Below, 6 crystals of space group P-6 that contain nitrogen are compared by their Debye temperature, longitudinal speed of sound and density, each calculated with r2SCAN as implemented in the unnamed code.

| crystal | elastic Debye temperature (K) | longitudinal speed of sound (km/s) | density (g/cm³) |
|---|---|---|---|
| Sr6AlGaN6 | 371 | 5.197 | 4.37 |
| Hf3Si3N8 | 378 | 6.006 | 6.46 |
| Ta2WN3 | 473 | 6.010 | 14.54 |
| Ta2MoN3 | 505 | 6.370 | 12.34 |
| Ta2VN3 | 587 | 6.759 | 11.80 |
| Ta2NbN3 | 585 | 6.867 | 12.05 |

At one end of the range sits Ta2NbN3, with a longitudinal speed of sound of 6.867 km/s. At the other end is Sr6AlGaN6, with 5.197 km/s. Looking down the table, the crystals with a higher longitudinal speed of sound mostly show a higher Debye temperature as well. Ta2NbN3 does not fit this tendency: its longitudinal speed of sound is higher than that of Ta2VN3 (6.867 km/s against 6.759 km/s), yet its Debye temperature is lower (585 K against 587 K). Compare Hf3Si3N8 (longitudinal speed of sound 6.006 km/s, Debye temperature 378 K) with Ta2WN3 (longitudinal speed of sound 6.010 km/s, Debye temperature 473 K): nearly equal in longitudinal speed of sound, yet clearly apart in Debye temperature.